We use SIESTA with PBE to calculate the band gaps of 14 crystals of space group Cmcm. The table shows the results. Before these calculations, we relax the crystal structures with r2SCAN. The formula of each crystal fixes its mean atomic mass, so this column is not a result of the calculations.

\begin{tabular}{lrr}
\hline
crystal & mean atomic mass (u) & band gap (eV) \\
\hline
BaSrHf2O6 & 67.8 & 3.79 \\
AgBr & 93.9 & 0.40 \\
NaBr & 51.4 & 3.90 \\
ZrHfAl6 & 54.0 & 0.00 \\
HfPt & 186.8 & 0.00 \\
InBr & 97.4 & 1.08 \\
SrHfO3 & 62.8 & 3.98 \\
TlBr & 142.1 & 2.16 \\
BaSrZr2O6 & 50.3 & 3.34 \\
HfPd & 142.5 & 0.00 \\
PbZrO3 & 69.3 & 2.13 \\
Re3B & 142.4 & 0.00 \\
MgHf & 101.4 & 0.00 \\
HfAl & 102.7 & 0.00 \\
\hline
\end{tabular}

With a mean atomic mass of 142.1 u for TlBr and 142.5 u for HfPd, the two crystals are almost equal in this respect, yet the band gap is 2.16 eV for TlBr and 0.00 eV for HfPd. Crystals with a higher mean atomic mass tend to have a smaller band gap. Compared with ZrHfAl6, TlBr goes against the trend. It has a higher mean atomic mass, 142.1 u instead of 54.0 u, and still its band gap of 2.16 eV is larger than the 0.00 eV of ZrHfAl6. Averaged over the 3 crystals that contain strontium, the band gap is 3.70 eV. For the remaining crystals, the mean is 0.88 eV.